Computed distance to the site's neighbours, change in volume per atom and maximum gap near the Fermi level across antimony-doped crystals

For each of 13 antimony-doped crystals, the distance to the site's neighbours, change in volume per atom and maximum gap near the Fermi level were calculated with r2SCAN+rVV10, using VASP 6.6.1, and are entered in the table.

| crystal | crystal structure | defect | mean distance to neighbours (Å) | change in volume (%) | max. gap near the Fermi level (eV) |
|---|---|---|---|---|---|
| ZrTi2Pb3O9 | Pmm2 | Sb-doped, cell of 30 atoms | 2.555 | -1.20 | 2.665 |
| WSe2 | P6_3/mmc | Sb-doped, cell of 24 atoms | 2.753 | 1.46 | 1.046 |
| WMoTeSe3 | P3m1 | Sb-doped, cell of 24 atoms | 2.687 | 4.07 | 0.340 |
| Ge4SnTe4S | R3m | Sb-doped, cell of 30 atoms | 2.769 | -1.77 | 0.443 |
| Cd3HgTe4 | R3m | Sb-doped, cell of 32 atoms | 2.738 | -0.34 | 0.396 |
| WMoSe2S2 | P-6m2 | Sb-doped, cell of 24 atoms | 2.734 | 1.90 | 0.786 |
| GeBi2Se4 | R3m | Sb-doped, cell of 28 atoms | 2.717 | 1.56 | 0.418 |
| La2SiO5 | P2_1/c | Sb-doped, cell of 32 atoms | 1.958 | 3.20 | 2.076 |
| MoTe2 | P6_3/mmc | Sb-doped, cell of 24 atoms | 2.736 | -1.79 | 0.464 |
| ScGeBiTe4 | R3m | Sb-doped, cell of 28 atoms | 3.086 | 1.88 | 0.903 |
| Mo2Te3Se | Pmm2 | Sb-doped, cell of 24 atoms | 2.772 | -0.55 | 0.587 |
| Ga2TeSe | P6_3mc | Sb-doped, +0.8% biaxial strain in the (0001) plane, cell of 32 atoms | 2.620 | -0.68 | 0.501 |
| W4TeSe7 | P3m1 | Sb-doped, cell of 36 atoms | 2.737 | 0.57 | 0.403 |

Between the maximum gap near the Fermi level and the distance to the site's neighbours there is no clear connection in this set. Sb-doped ZrTi2Pb3O9 has the largest maximum gap near the Fermi level, at 2.665 eV. Sb-doped WMoTeSe3 has the smallest, at 0.340 eV. Mean maximum gap near the Fermi level: 0.505 eV for the 8 crystals that contain tellurium, 1.398 eV for the rest.